I calculated the formation energy, density and mean nearest-neighbour distance of 17 crystals of space group P-4m2 with PBE+D3(BJ) in CP2K 2026.2, and the table below lists the results. The mean atomic mass is not a result of the calculations. It follows from the formula. Whether every crystal here can be made is not something these calculations show. Some are only on paper.

```
crystal     formation energy (eV/atom)  density (g/cm³)  mean nearest-neighbour distance (Å)  mean atomic mass (u)
Si4GeC3                          0.066              3.7                                 1.95                  27.6
Si2GeC                           0.310              3.9                                 2.06                  35.2
B2SbAs                           0.256              5.8                                 2.14                  54.6
GaAlP2                          −0.523              3.2                                 2.36                  39.7
GeSn2C                           0.697              6.0                                 2.38                  80.5
AlBSb2                           0.321              5.0                                 2.42                  70.3
AlInB2Sb4                        0.376              5.5                                 2.45                  81.3
GePb2C                           1.057              8.3                                 2.47                 124.8
InBSb2                           0.423              5.9                                 2.48                  92.3
ZnSnAs2                         −0.122              5.4                                 2.51                  83.5
Al2SbAs                         −0.236              4.0                                 2.53                  62.7
ZnHgTeS                         −0.404              6.5                                 2.53                 106.4
Hg6SeS5                         −0.222              7.5                                 2.58                 120.2
In4As3P                         −0.187              5.3                                 2.62                  89.4
SiGeSn2                          0.116              5.0                                 2.63                  84.5
AlGaIn2Sb4                      −0.075              5.2                                 2.72                 101.7
Ba3Sr2Bi3                       −0.666              6.1                                 3.56                 151.8
```

Ba3Sr2Bi3 has the largest mean nearest-neighbour distance in the table (3.56 Å), and Si4GeC3 has the smallest mean nearest-neighbour distance (1.95 Å). I see a tendency for the mean atomic mass to be higher where the mean nearest-neighbour distance is larger.

Compare SiGeSn2 and GePb2C. The mean nearest-neighbour distance of SiGeSn2 is larger (2.63 Å against 2.47 Å), and still its mean atomic mass is lower (84.5 u against 124.8 u). Al2SbAs and Hg6SeS5 have nearly the same mean nearest-neighbour distance (2.53 Å and 2.58 Å), but clearly different mean atomic masses (62.7 u and 120.2 u).